The table below lists the mean nearest-neighbour distance and maximum atomic spin moment of 6 crystals of space group C2/m that contain tin, calculated with PBEsol in the unnamed plane-wave code. The mean atomic mass column needs no calculation, since it is fixed by the formula of each crystal.

| crystal | mean nearest-neighbour distance (Å) | max. spin moment of an atom (μB) | mean atomic mass (u) |
|---|---|---|---|
| MnRu5Sn6 | 2.669 | 3.21 | 106 |
| FeRu5Sn6 | 2.651 | 2.59 | 106 |
| CoRu5Sn6 | 2.657 | 1.14 | 106 |
| Ba2MoSnP4O16 | 1.678 | 1.03 | 36 |
| TiVSn2S8 | 2.416 | 0.83 | 49 |
| HfVSn2S8 | 2.449 | 0.77 | 60 |

At the two ends of the mean nearest-neighbour distance range stand MnRu5Sn6, at the top with 2.669 Å, and Ba2MoSnP4O16, at the bottom with 1.678 Å. On the whole, the larger the mean nearest-neighbour distance, the higher the mean atomic mass.

These results say nothing about whether each crystal can be made, and some of them exist only on paper.